Below are 9 films with (11-20) faces with their electron affinity and minimum direct gap. All values are calculated, with PBEsol in VASP. Before the calculations, the crystal structures had been relaxed with PBE.

| crystal | crystal structure | film | electron affinity (eV) | minimum direct gap (eV) |
|---|---|---|---|---|
| Li3As(11-20) | P6/mmm | 4.5 Å | 2.346 | 1.30 |
| YScInN3(11-20) | P3m1 | 10.1 Å | 2.774 | 0.97 |
| SiGe(11-20) | wurtzite | 7.9 Å, H-capped | 3.146 | 1.99 |
| Sc2SeC(11-20) | R-3m | 7.0 Å | 3.343 | 0.93 |
| LiGaSe2(11-20) | R3m | 4.1 Å | 3.748 | 2.58 |
| Zn3TeSeS(11-20) | P3m1 | 6.1 Å | 3.763 | 1.89 |
| CuAgCl2(11-20) | P3m1 | 3.9 Å | 3.812 | 1.41 |
| CdSnTeSe(11-20) | R3m | 8.7 Å | 4.077 | 1.17 |
| CdS(11-20) | wurtzite | 12.6 Å | 4.536 | 1.54 |

The minimum direct gap and the electron affinity do not appear to be related in any clear way here. The electron affinity ranges from 2.346 eV for Li3As(11-20) to 4.536 eV for CdS(11-20).